Band gap and volume per atom of crystals of space group P-3m1 that contain oxygen

The band gap and volume per atom shown here for 18 crystals of space group P-3m1 that contain oxygen are calculated values. VASP was used, with rev-vdW-DF2 as the method. The mean atomic mass is derived from the formula of each crystal rather than calculated.

```json
[
  {"crystal": "GeSnO4", "band gap (eV)": 1.77, "mean atomic mass (u)": 43, "volume per atom (Å³)": 12.45},
  {"crystal": "Mg2Sb2O5", "band gap (eV)": 1.04, "mean atomic mass (u)": 41, "volume per atom (Å³)": 13.13},
  {"crystal": "Ge2Sb2O5", "band gap (eV)": 0.00, "mean atomic mass (u)": 52, "volume per atom (Å³)": 14.75},
  {"crystal": "Ge2As2O5", "band gap (eV)": 0.00, "mean atomic mass (u)": 42, "volume per atom (Å³)": 13.19},
  {"crystal": "PtO2", "band gap (eV)": 1.23, "mean atomic mass (u)": 76, "volume per atom (Å³)": 11.70},
  {"crystal": "CdH2O2", "band gap (eV)": 1.61, "mean atomic mass (u)": 29, "volume per atom (Å³)": 10.04},
  {"crystal": "ZrW2O8", "band gap (eV)": 3.44, "mean atomic mass (u)": 53, "volume per atom (Å³)": 16.33},
  {"crystal": "Mg2H2O3", "band gap (eV)": 3.87, "mean atomic mass (u)": 14, "volume per atom (Å³)": 8.57},
  {"crystal": "NbWO4", "band gap (eV)": 0.00, "mean atomic mass (u)": 57, "volume per atom (Å³)": 11.94},
  {"crystal": "Pb2Sb2O5", "band gap (eV)": 0.00, "mean atomic mass (u)": 82, "volume per atom (Å³)": 16.64},
  {"crystal": "In2Ge2O5", "band gap (eV)": 0.31, "mean atomic mass (u)": 51, "volume per atom (Å³)": 13.64},
  {"crystal": "Hg2Sb2O5", "band gap (eV)": 0.00, "mean atomic mass (u)": 81, "volume per atom (Å³)": 15.22},
  {"crystal": "TiSb2O6F2", "band gap (eV)": 1.41, "mean atomic mass (u)": 39, "volume per atom (Å³)": 14.16},
  {"crystal": "Al2Ge2O5", "band gap (eV)": 0.00, "mean atomic mass (u)": 31, "volume per atom (Å³)": 11.17},
  {"crystal": "Ga2Ge2O5", "band gap (eV)": 0.71, "mean atomic mass (u)": 41, "volume per atom (Å³)": 11.89},
  {"crystal": "CoH2O2", "band gap (eV)": 0.00, "mean atomic mass (u)": 19, "volume per atom (Å³)": 7.72},
  {"crystal": "MnH2O2", "band gap (eV)": 0.53, "mean atomic mass (u)": 18, "volume per atom (Å³)": 8.84},
  {"crystal": "TiP2O6F2", "band gap (eV)": 2.33, "mean atomic mass (u)": 22, "volume per atom (Å³)": 12.84}
]
```

A tendency can be seen for the mean atomic mass to be higher in crystals whose volume per atom is larger. An exception is found for TiSb2O6F2 and PtO2: the volume per atom of TiSb2O6F2 is larger (14.16 Å³ against 11.70 Å³), yet its mean atomic mass is lower (39 u against 76 u). Likewise, Ge2As2O5 is found to have a larger volume per atom than NbWO4 (13.19 Å³ and 11.94 Å³, respectively), yet a mean atomic mass that is lower (42 u and 57 u).